This table holds c-axis Drude plasma energy and volume per atom of 9 crystals with the hcp structure, each computed with AM05 using VASP.

| crystal | c-axis Drude plasma energy (eV) | volume per atom (Å³) |
|---|---|---|
| Zr | 4.458 | 22.5 |
| Ru | 9.602 | 13.2 |
| Os | 9.531 | 13.8 |
| Y | 5.176 | 31.6 |
| Hf | 4.432 | 21.6 |
| Mg | 8.015 | 22.6 |
| Tc | 9.407 | 13.9 |
| Sr | 2.867 | 53.8 |
| Ti | 3.979 | 16.7 |

Where the volume per atom is larger, the c-axis Drude plasma energy is lower in most cases. Not every pair follows this. For Y the volume per atom is 31.6 Å³, for Ti it is 16.7 Å³, yet the c-axis Drude plasma energy of Y, at 5.176 eV, is higher than the 3.979 eV of Ti.

A further exception: Mg has the larger volume per atom (22.6 Å³ against 21.6 Å³), yet its c-axis Drude plasma energy is higher than that of Hf (8.015 eV against 4.432 eV). With almost equal volume per atom, 22.5 Å³ for Zr and 22.6 Å³ for Mg, the two still differ clearly in c-axis Drude plasma energy, at 4.458 eV and 8.015 eV.